# Films with (111) faces and their calculated work function and density of states near the Fermi level

We take 10 films with (111) faces and compare their work function and density of states near the Fermi level, calculated with PBEsol using Quantum ESPRESSO 7.5. Before these calculations, the structures had been relaxed with PBE.

| crystal | crystal structure | film | work function (eV) | DOS within 0.2 eV of the Fermi level (states/eV per atom) |
|---|---|---|---|---|
| Ti2H3Br(111) | – | 10 Å, Br at the surface | 3.42 | 0.484 |
| TiH2(111) | – | 10 Å, H at the surface | 4.25 | 0.743 |
| FeNi3(111) | – | 8 Å, Ni at the surface | 5.15 | 0.859 |
| Ni2Cu3Pt(111) | – | 13 Å, Pt at the surface | 5.65 | 0.992 |
| PdSe2(111) | Pa-3 | 3.6 Å | 5.18 | 1.002 |
| Fe3Pt(111) | – | 9 Å, Fe at the surface | 4.95 | 1.207 |
| NbRu3(111) | Cu3Au type | 11.2 Å | 4.77 | 1.214 |
| Nb(111) | bcc | 10.5 Å | 3.92 | 1.292 |
| Rh(111) | fcc | 4.4 Å | 5.31 | 1.862 |
| Ti(111) | fcc | 4.7 Å | 4.38 | 2.143 |

- Ni2Cu3Pt(111) has the largest work function in the table, 5.65 eV, while Ti2H3Br(111) has the smallest, 3.42 eV.
- In this table, work function and density of states near the Fermi level show no clear relation.
- Split the table: the 3 crystals that contain titanium average 4.02 eV in work function, the remaining ones 4.99 eV.